The table below holds the mean nearest-neighbour distance and surface energy of 10 films that contain molybdenum. All values were calculated with PET-OMat-S in UPET.

```
crystal          crystal structure    film  mean nearest-neighbour distance (Å)  surface energy (J/m²)
NbMo(010)                     Cmmm  13.8 Å                                 2.75                  2.380
MoGe2(100)                    Pnma   9.5 Å                                 2.60                  1.441
NbWMoSi6(100)                 Fmm2   9.1 Å                                 2.56                  1.941
VMoGe4(010)                 P2_1/m   5.2 Å                                 2.55                  1.508
Ta2CoMo(110)               Heusler   4.4 Å                                 2.53                  2.251
Nb3Co2Mo(110)                 Fmm2   6.4 Å                                 2.49                  2.519
Ta2Mo2AsP3(010)                 Cm   5.0 Å                                 2.44                  2.284
CoMo2S4(001)                  C2/m   5.4 Å                                 2.24                  1.518
VMoN2(10-10)              P6_3/mmc  12.1 Å                                 2.06                  2.279
NbCr2MoN2(110)                P4mm   6.4 Å                                 1.99                  1.686
```

At the extremes of surface energy stand Nb3Co2Mo(110) with 2.519 J/m² and MoGe2(100) with 1.441 J/m². Across these crystals, the mean nearest-neighbour distance gives no clear indication of the surface energy. VMoGe4(010) and Ta2CoMo(110) have nearly the same mean nearest-neighbour distance, 2.55 Å and 2.53 Å, but clearly different values of surface energy, 1.508 J/m² and 2.251 J/m².